This table collects change in volume per atom, substitution energy and distance to the site's neighbours for 9 aluminium-doped crystals that contain silicon, each calculated with PBE in VASP.

```
crystal,crystal structure,defect,change in volume (%),substitution energy (eV),mean distance to neighbours (Å)
Si3N4,I-43d,"Al-doped, cell of 28 atoms",1.54,0.9,1.869
Si3GeSn2N8,Pm,"Al-doped, cell of 28 atoms",2.33,0.8,1.889
HfPtSi,Pnma,"Al-doped, cell of 24 atoms",0.73,0.6,2.694
WSiC2,P3m1,"Al-doped, cell of 32 atoms",1.00,0.5,2.012
Si2GeSn,P3m1,"Al-doped, cell of 36 atoms",0.27,0.4,2.567
SiGe3,P3m1,"Al-doped, cell of 36 atoms",0.49,0.1,2.483
W2MoSi6,C2/m,"Al-doped, cell of 27 atoms",0.56,0.1,2.652
TaSiC2,R3m,"Al-doped, cell of 28 atoms",1.06,-0.4,2.067
Si5SnC6,Cm,"Al-doped, cell of 48 atoms",-1.22,-1.0,2.017
```

Al-doped Si3N4 and Al-doped Si5SnC6 mark the two ends of the range in substitution energy, with 0.9 eV and -1.0 eV. On the whole, change in volume per atom follows substitution energy: where the substitution energy is higher, the change in volume per atom tends to be larger. Compare Al-doped Si2GeSn with Al-doped TaSiC2. Al-doped Si2GeSn has the higher substitution energy, 0.4 eV against -0.4 eV, and still its change in volume per atom of 0.27 % is smaller than the 1.06 % of Al-doped TaSiC2.